For each of 9 crystals that contain nitrogen the table gives Young's modulus and transverse speed of sound from PET-MAD-S 1.6 calculations run in UPET.

```
crystal            Young's modulus (GPa)  transverse speed of sound (km/s)
Zr2HfN4 (Imma)                    258.98                             3.663
SrInN (P4_2/mmc)                   88.64                             2.514
TiTa2Nb3N6 (P3m1)                 511.31                             4.662
ZrHfRu2N4 (P2/m)                  388.83                             3.841
Ca2NF (P-3m1)                      77.70                             3.123
V4N3O (Pm-3m)                     193.38                             3.348
TaNbN (P4/nmm)                    304.27                             3.104
B2PN (P-4m2)                      438.98                             7.692
SrTaNO2 (Pmc2_1)                  215.51                             3.299
```

Of all entries, B2PN reaches the highest transverse speed of sound, 7.692 km/s, while SrInN has the lowest transverse speed of sound, 2.514 km/s. Crystals with a higher transverse speed of sound tend to have a higher Young's modulus. An exception: V4N3O has a higher transverse speed of sound than TaNbN (3.348 km/s against 3.104 km/s), yet its Young's modulus is lower (193.38 GPa against 304.27 GPa). With almost equal transverse speeds of sound, 3.123 km/s for Ca2NF and 3.104 km/s for TaNbN, the two crystals still differ clearly in Young's modulus: 77.70 GPa against 304.27 GPa.

Such calculations cannot tell whether all of these crystals can be prepared. Some of them are known only on paper.